For 7 films that contain germanium, I calculated the minimum direct gap and electron affinity with PBE+D3(BJ) in GPAW. The results are in the table below. The calculations used crystal structures that had previously been relaxed with PBEsol.

```
crystal       crystal structure                    film  minimum direct gap (eV)  electron affinity (eV)
GeSnO4(100)                   –  10 Å, O at the surface                     0.57                   7.058
SiGeO4(010)                Cmmm                   6.1 Å                     2.55                   5.384
Ge2N2O(010)              Cmc2_1                  11.6 Å                     1.94                   4.678
GeO2(0001)               P3_121                   9.5 Å                     3.85                   4.305
MgGeAs2(010)             Pna2_1                   4.2 Å                     1.32                   4.035
GeSn(11-20)            wurtzite         8.6 Å, H-capped                     1.15                   3.535
Ge3Sn(11-20)                R3m         6.3 Å, H-capped                     1.44                   3.399
```

The electron affinity does not follow the minimum direct gap in any clear way here.